## Calculated ionisation energy, electron affinity and band gap of films with (11-20) faces

For 19 films with (11-20) faces, the ionisation energy, electron affinity and band gap were calculated with PBE, using CP2K, and are collected in the following table. All structures used here had first been relaxed with PBEsol.

\begin{tabular}{lrrrrr}
\hline
crystal & crystal structure & film & ionisation energy (eV) & electron affinity (eV) & band gap (eV) \\
\hline
CsBiF6(11-20) & R-3 & 4.0 Å & 9.41 & 6.1 & 3.3 \\
Al2InAs3(11-20) & P3m1 & 6.2 Å & 5.25 & 4.9 & 0.4 \\
AlInS3(11-20) & R3c & 6.3 Å & 6.00 & 4.8 & 1.2 \\
NbCuO3(11-20) & R-3c & 10.3 Å & 5.65 & 4.7 & 0.9 \\
AlBP2(11-20) & R3m & 3.5 Å & 5.71 & 4.1 & 1.6 \\
Al2PN(11-20) & R3m & 6.9 Å & 5.38 & 4.0 & 1.4 \\
VAlC2(11-20) & R3m & 9.8 Å & 4.61 & 3.8 & 0.8 \\
Ga3Sb2As(11-20) & P3m1 & 4.2 Å & 4.91 & 3.8 & 1.1 \\
LiAlS2(11-20) & P3m1 & 11.3 Å & 6.17 & 3.8 & 2.4 \\
GaInSbAs(11-20) & R3m & 8.6 Å & 4.63 & 3.7 & 0.9 \\
ZnCd2Te2S(11-20) & P3m1 & 8.6 Å & 5.33 & 3.7 & 1.6 \\
SnPbTeSe(11-20) & R3m & 4.4 Å & 4.60 & 3.5 & 1.1 \\
Ge(11-20) & R-3 & 7.4 Å, H-capped & 4.54 & 3.5 & 1.1 \\
SiGe3(11-20) & P3m1 & 7.9 Å, H-capped & 4.77 & 3.3 & 1.5 \\
ScInN2(11-20) & P3m1 & 7.1 Å & 4.57 & 3.2 & 1.4 \\
Si5Ge(11-20) & P3m1 & 3.9 Å, H-capped & 5.08 & 2.9 & 2.2 \\
BN(11-20) & wurtzite & 6.4 Å & 6.48 & 2.8 & 3.6 \\
YScAl2N4(11-20) & R-3m & 7.8 Å & 3.39 & 2.6 & 0.8 \\
La2MgTiO6(11-20) & R-3 & 5.6 Å & 5.76 & 2.3 & 3.5 \\
\hline
\end{tabular}

The band gap is largest for BN(11-20) (3.6 eV) and smallest for Al2InAs3(11-20) (0.4 eV). Where the ionisation energy is higher, the band gap is mostly larger too.

Against this tendency, Al2InAs3(11-20) has a higher ionisation energy than ScInN2(11-20) (5.25 eV against 4.57 eV) and still a smaller band gap (0.4 eV against 1.4 eV). AlInS3(11-20) and Si5Ge(11-20) also depart from the tendency. Of the two, the higher ionisation energy belongs to AlInS3(11-20) (6.00 eV versus 5.08 eV), whereas the band gap of AlInS3(11-20), 1.2 eV, is smaller than the 2.2 eV of Si5Ge(11-20). For the 3 crystals that contain arsenic, the mean band gap is 0.8 eV. For the remaining ones, it is 1.8 eV.